For 8 films with (010) faces we have calculated the surface energy and mean nearest-neighbour distance with PET-MAD-S 1.6, and the runs were done in UPET 0.3.1. The results are tabulated below.

```
crystal          crystal structure    film  surface energy (J/m²)  mean nearest-neighbour distance (Å)
Si2Ge3Sn2C(010)                 Cm   5.8 Å                  0.635                               2.2132
Ga2In2As3P(010)                 Cm   6.2 Å                  0.635                               2.4593
OsP2(010)                     Pnnm  14.7 Å                  2.219                               2.2653
LaTiSi2(010)                Pmc2_1  18.9 Å                  1.126                               2.6030
TiPdSi2(010)                P2_1/m   3.5 Å                  1.326                               2.4638
SrHfRu4Si4(010)               C2/m   8.3 Å                  2.134                               2.4451
TlAgSe(010)                   Pnma  11.5 Å                  0.312                               2.7594
TaVO5(010)                  P2_1/m   9.3 Å                  0.735                               1.7766
```

The mean nearest-neighbour distance is largest for TlAgSe(010) (2.7594 Å) and smallest for TaVO5(010) (1.7766 Å). No obvious pattern links the mean nearest-neighbour distance of these crystals to their surface energy. Nearly matching mean nearest-neighbour distance values, 2.4593 Å for Ga2In2As3P(010) and 2.4451 Å for SrHfRu4Si4(010), sit alongside a clear difference in surface energy, 0.635 J/m² against 2.134 J/m².